**Maximum gap near the Fermi level and substitution energy in point defects in crystals that contain sulfur**

The table lists the maximum gap near the Fermi level and substitution energy of 6 point defects in crystals that contain sulfur, all calculated with PBEsol in the unnamed code.

```
crystal	crystal structure	defect	max. gap near the Fermi level (eV)	substitution energy (eV)
CdHgS2	Pna2_1	Se-doped, cell of 32 atoms	0.2	0.1
Cu2ZnSnS4	I-4	Bi-doped, cell of 40 atoms	0.4	2.6
Ag5PS4Cl2	Amm2	Sb-doped, cell of 36 atoms	0.5	1.6
Cd8Se3S5	P3m1	Cl-doped, cell of 48 atoms	0.5	0.4
Ga2S3	P6_1	Al-doped, cell of 30 atoms	1.8	-0.9
ZnS	wurtzite	Mo-doped, cell of 36 atoms	1.8	3.7
```

In this table, the maximum gap near the Fermi level and the substitution energy show no clear relation.